# Calculated formation energy and maximum atomic spin moment of crystals that contain indium

The table below lists the formation energy and maximum atomic spin moment of 16 crystals that contain indium, as calculated with PBE+U in VASP 6.6.1. The column of mean atomic mass is obtained from the formula of each crystal rather than from the calculations.

| crystal | structure | formation energy (eV/atom) | max. spin moment of an atom (μB) | mean atomic mass (u) |
|---|---|---|---|---|
| Ti3VIn2O9 | C2/m | −2.77 | 1.03 | 37.9 |
| RbMn2InF10 | Pmma | −2.75 | 3.96 | 35.7 |
| Ca3InNiO6 | R-3c | −2.47 | 1.44 | 35.4 |
| InFeAgF6 | P321 | −2.37 | 3.79 | 43.6 |
| Sr4In2Fe2O9 | Fmmm | −2.35 | 3.67 | 49.2 |
| V3InO7 | P2_1/m | −2.30 | 1.88 | 34.5 |
| V3In2SnO8 | Cc | −2.02 | 2.62 | 44.9 |
| BaMnIn4O8 | Imm2 | −1.96 | 4.66 | 55.7 |
| Zn2InFeO5 | P6_3/mmc | −1.80 | 4.32 | 42.4 |
| Mn2InAgO6 | C2/c | −1.56 | 3.81 | 42.9 |
| CrIn6Sn2O9 | Fm-3m | −1.45 | 3.96 | 62.4 |
| EuIn2As2 | P6_3/mmc | −0.62 | 6.74 | 106.3 |
| Li2GdIn4 | Pnma | −0.32 | 6.97 | 90.1 |
| Gd2In8Fe | P4/mmm | −0.26 | 6.95 | 117.2 |
| EuInCoSn3 | Cmmm | −0.17 | 6.75 | 113.6 |
| GdMnIn4 | Cmcm | −0.14 | 7.01 | 111.9 |

Crystals with a higher formation energy tend, on the whole, to have a larger maximum atomic spin moment as well. V3In2SnO8 departs from this trend. Its formation energy is higher than that of RbMn2InF10 (−2.02 eV/atom against −2.75 eV/atom), yet its maximum atomic spin moment is smaller (2.62 μB against 3.96 μB). Another such case is that of CrIn6Sn2O9 and BaMnIn4O8. The formation energy of CrIn6Sn2O9, −1.45 eV/atom, is higher than that of BaMnIn4O8, −1.96 eV/atom, whereas the maximum atomic spin moment of CrIn6Sn2O9 (3.96 μB) is smaller than that of BaMnIn4O8 (4.66 μB).